### Values of minimum direct gap and lattice parameter a across crystals of space group I4/mmm

What follows are 8 crystals of space group I4/mmm with their minimum direct gap and lattice parameter a. Every value comes from our own rSCAN calculations in GPAW 26.7.0.

| crystal | minimum direct gap (eV) | a (Å) |
|---|---|---|
| Cu2PbS2 | 0.4 | 3.7230 |
| BaCu2S2 | 0.7 | 3.8985 |
| CaCu2S2 | 1.4 | 3.6575 |
| SrCu2S2 | 1.5 | 3.7720 |
| BaC2 | 2.6 | 4.3790 |
| SrC2 | 2.8 | 4.0950 |
| MgC2 | 3.8 | 3.6064 |
| Li2CN2 | 4.0 | 3.6695 |

Do not look for a trend between the minimum direct gap and the lattice parameter a here, because the table does not show one. Look at CaCu2S2 3.6575 Å, SrCu2S2 3.7720 Å, BaCu2S2 3.8985 Å. One element is swapped for the next one down its group each time, and the lattice parameter a increases at every step. The largest lattice parameter a belongs to BaC2, with 4.3790 Å, and the smallest lattice parameter a to MgC2, with 3.6064 Å.